**Crystals that contain oxygen: effective electron mass and minimum direct gap**

This table holds effective electron mass and minimum direct gap of 12 crystals that contain oxygen. None of it is measured. I calculated everything with SCAN in VASP 6.6.1. Before computing the values, I relaxed the structures with PBEsol. Unlike the other columns, the mean atomic mass needs no calculation. The formula gives it.

| crystal | structure | electron mass (mₑ) | minimum direct gap (eV) | mean atomic mass (u) |
|---|---|---|---|---|
| NaScO2 | R-3m | 1.122 | 5.276 | 25.0 |
| ScZnAlO4 | R3m | 0.424 | 3.750 | 28.8 |
| YBO3 | cubic perovskite | 0.469 | 4.085 | 29.5 |
| MgZnO2 | Pmn2_1 | 0.293 | 2.303 | 30.4 |
| MgAlInO4 | R3m | 0.322 | 3.412 | 32.9 |
| ZrGeO4 | P4/nbm | 1.054 | 4.184 | 38.0 |
| SrGeCO | P3m1 | 0.154 | 1.653 | 47.1 |
| Sr2HfSnO6 | I4/m | 0.388 | 4.909 | 56.8 |
| HfZnO3 | R3c | 0.403 | 4.157 | 58.4 |
| TiSnPb2O6 | P4mm | 0.831 | 2.453 | 67.7 |
| GaInBi2O6 | P-6m2 | 0.387 | 2.182 | 69.8 |
| HfSnPb2O6 | I4mm | 0.327 | 3.050 | 80.8 |

The effective electron mass ranges from 0.154 mₑ for SrGeCO to 1.122 mₑ for NaScO2. Crystals with a larger effective electron mass mostly have a larger minimum direct gap too. Compare TiSnPb2O6 and Sr2HfSnO6. The effective electron mass of TiSnPb2O6 is larger (0.831 mₑ against 0.388 mₑ), but its minimum direct gap, 2.453 eV, is smaller than that of Sr2HfSnO6, 4.909 eV. The effective electron mass hardly differs between Sr2HfSnO6 (0.388 mₑ) and GaInBi2O6 (0.387 mₑ). The minimum direct gap does: 4.909 eV against 2.182 eV.